Results for crystals that contain zinc: band gap, minimum optical phonon frequency and maximum zone-centre phonon frequency without LO shift

Below are band gap, minimum optical phonon frequency and maximum zone-centre phonon frequency without LO shift for 8 crystals that contain zinc. All numbers come from our own PBEsol calculations in VASP 6.6.1.

```
crystal    structure  band gap (eV)  min. optical phonon at Γ (cm⁻¹)  max. phonon at Γ, no LO shift (cm⁻¹)
Zn2AsI           R3m            0.3                             37.9                                 261.8
Hf2ZnCdO6         R3            3.3                            106.0                                 662.1
ZnIn2S4       spinel            1.3                             48.0                                 349.8
BaZnFeH6       F-43m            1.4                           -241.5                                1721.3
SrZn2O3         Immm            1.3                             88.9                                 581.4
Zn2AgAu      Heusler            0.0                             99.9                                 155.7
ZnNiPb2        P-3m1            0.0                             85.1                                 203.6
ZnSe       NiAs type            0.0                             52.0                                 192.2
```

The table shows the band gap mostly following the maximum zone-centre phonon frequency without LO shift: higher maximum zone-centre phonon frequency without LO shift, larger band gap. Compare BaZnFeH6 with Hf2ZnCdO6: the maximum zone-centre phonon frequency without LO shift of BaZnFeH6 is higher (1721.3 cm⁻¹ against 662.1 cm⁻¹), and still its band gap is smaller, at 1.4 eV against 3.3 eV. Reading the table: negative frequencies are imaginary ones, and they show that this form of the structure is not stable.